Using PET-OMAD-S in UPET 0.3.1, I worked out the volume per atom and density for 16 crystals that contain oxygen, and these calculated values make up the table below. The mean atomic mass is fixed by the formula, so it is not one of the calculated results.

```json
[
  {"crystal": "WSnO4", "structure": "P4/mmm", "volume per atom (Å³)": 10.487, "mean atomic mass (u)": 61.1, "density (g/cm³)": 9.67},
  {"crystal": "AgBiTeO", "structure": "P4/nmm", "volume per atom (Å³)": 20.605, "mean atomic mass (u)": 115.1, "density (g/cm³)": 9.28},
  {"crystal": "HfNb3O8", "structure": "R-3m", "volume per atom (Å³)": 10.204, "mean atomic mass (u)": 48.8, "density (g/cm³)": 7.94},
  {"crystal": "In2Ag3BiO6", "structure": "C2/m", "volume per atom (Å³)": 15.694, "mean atomic mass (u)": 71.5, "density (g/cm³)": 7.57},
  {"crystal": "Sr2CuWO6", "structure": "Fm-3m", "volume per atom (Å³)": 12.264, "mean atomic mass (u)": 51.9, "density (g/cm³)": 7.02},
  {"crystal": "SrBi2O6", "structure": "P-31m", "volume per atom (Å³)": 15.939, "mean atomic mass (u)": 66.8, "density (g/cm³)": 6.96},
  {"crystal": "BaSrHfTiO6", "structure": "F-43m", "volume per atom (Å³)": 13.062, "mean atomic mass (u)": 54.7, "density (g/cm³)": 6.96},
  {"crystal": "La2CuO4", "structure": "I4/mmm", "volume per atom (Å³)": 14.194, "mean atomic mass (u)": 57.9, "density (g/cm³)": 6.77},
  {"crystal": "HfMoO5", "structure": "Pmn2_1", "volume per atom (Å³)": 14.089, "mean atomic mass (u)": 50.6, "density (g/cm³)": 5.97},
  {"crystal": "Ba3CaNb2O9", "structure": "P-3m1", "volume per atom (Å³)": 14.520, "mean atomic mass (u)": 52.1, "density (g/cm³)": 5.96},
  {"crystal": "GeTe2O6", "structure": "P2_1/c", "volume per atom (Å³)": 14.487, "mean atomic mass (u)": 47.1, "density (g/cm³)": 5.40},
  {"crystal": "TiSi3O8", "structure": "P2/m", "volume per atom (Å³)": 8.459, "mean atomic mass (u)": 21.7, "density (g/cm³)": 4.26},
  {"crystal": "NaMgVO4", "structure": "Cmcm", "volume per atom (Å³)": 11.892, "mean atomic mass (u)": 23.2, "density (g/cm³)": 3.24},
  {"crystal": "MgSiO3", "structure": "C2/c", "volume per atom (Å³)": 10.853, "mean atomic mass (u)": 20.1, "density (g/cm³)": 3.07},
  {"crystal": "KBrO4", "structure": "I4_1/a", "volume per atom (Å³)": 16.599, "mean atomic mass (u)": 30.5, "density (g/cm³)": 3.05},
  {"crystal": "Na8SeO3", "structure": "Pm-3m", "volume per atom (Å³)": 17.038, "mean atomic mass (u)": 25.9, "density (g/cm³)": 2.52}
]
```

In most cases a higher density goes with a higher mean atomic mass. One exception concerns HfNb3O8 and La2CuO4. The density is higher for HfNb3O8 (7.94 g/cm³) than for La2CuO4 (6.77 g/cm³), while the mean atomic mass of HfNb3O8, at 48.8 u, is lower than that of La2CuO4, at 57.9 u. Because density is the mean atomic mass divided by the volume per atom, the lower density of La2CuO4 follows from its larger volume per atom (14.194 Å³, against 10.204 Å³ for HfNb3O8), which outweighs its heavier atoms. The mean density is 7.94 g/cm³ for the 3 crystals that contain bismuth and 5.53 g/cm³ for all the others.